This table lists change in volume per atom, distance to the site's neighbours and maximum gap near the Fermi level for 12 tin-doped crystals, all calculated with PBEsol in VASP.

```
crystal        crystal structure                      defect  change in volume (%)  mean distance to neighbours (Å)  max. gap near the Fermi level (eV)
Al3Ga3SbAs3P2               P31m  Sn-doped, cell of 36 atoms                   1.8                            2.645                                 0.9
Si7Ge                      P-43m  Sn-doped, cell of 32 atoms                   1.5                            2.535                                 0.2
LiZnPS4                      I-4  Sn-doped, cell of 35 atoms                   2.0                            2.388                                 2.6
ScInN2                      Pmm2  Sn-doped, cell of 24 atoms                   0.2                            2.250                                 1.1
ScAuO2                      R-3m  Sn-doped, cell of 28 atoms                   2.2                            2.203                                 0.9
AlN                     wurtzite  Sn-doped, cell of 36 atoms                   3.1                            2.153                                 2.9
GaAlN2                    Pmc2_1  Sn-doped, cell of 32 atoms                   2.9                            2.136                                 2.4
AlGa3In2N6                    Cm  Sn-doped, cell of 24 atoms                   1.0                            2.094                                 0.9
BaSrTi2O6                    R3m  Sn-doped, cell of 30 atoms                   1.4                            2.052                                 2.0
KNaTaNbO6                   Pmmm  Sn-doped, cell of 40 atoms                   1.0                            2.046                                 1.9
BPO4                         I-4  Sn-doped, cell of 30 atoms                   5.6                            1.942                                 4.4
SiO2                      P6_322  Sn-doped, cell of 36 atoms                   3.0                            1.921                                 4.0
```

Roughly speaking, crystals with a larger change in volume per atom tend to have a larger maximum gap near the Fermi level too. Sn-doped Si7Ge and Sn-doped ScInN2 don't follow the trend. The change in volume per atom of Sn-doped Si7Ge is 1.5 %, that of Sn-doped ScInN2 0.2 %, yet Sn-doped Si7Ge has the smaller maximum gap near the Fermi level: 0.2 eV against 1.1 eV.